**Values of lattice parameter b and maximum atomic spin moment in a set of crystals of space group Fmmm**

We calculated the lattice parameter b and maximum atomic spin moment of 9 crystals of space group Fmmm with r2SCAN, using the unnamed code, and list them in the following table.

| crystal | b (Å) | max. spin moment of an atom (μB) |
|---|---|---|
| Cr2Pd3Pt3 | 7.7708 | 3.28 |
| Fe2Co3Pt3 | 7.6253 | 3.29 |
| Al2Ni3Pt3 | 7.5768 | 0.59 |
| MnFe4Co6Ni4Pd | 7.3768 | 3.51 |
| Mn2Fe3Pd7 | 7.1720 | 4.10 |
| Fe2Co3Ni3 | 7.1159 | 3.02 |
| Mn3CuO4 | 6.0988 | 3.25 |
| MnCu3O4 | 5.9068 | 3.32 |
| NiCu3O4 | 5.7981 | 0.64 |

Knowing the lattice parameter b of a crystal here says little about its maximum atomic spin moment. The lattice parameter b of Fe2Co3Pt3 (7.6253 Å) is close to that of Al2Ni3Pt3 (7.5768 Å), yet their maximum atomic spin moment values differ clearly (3.29 μB and 0.59 μB).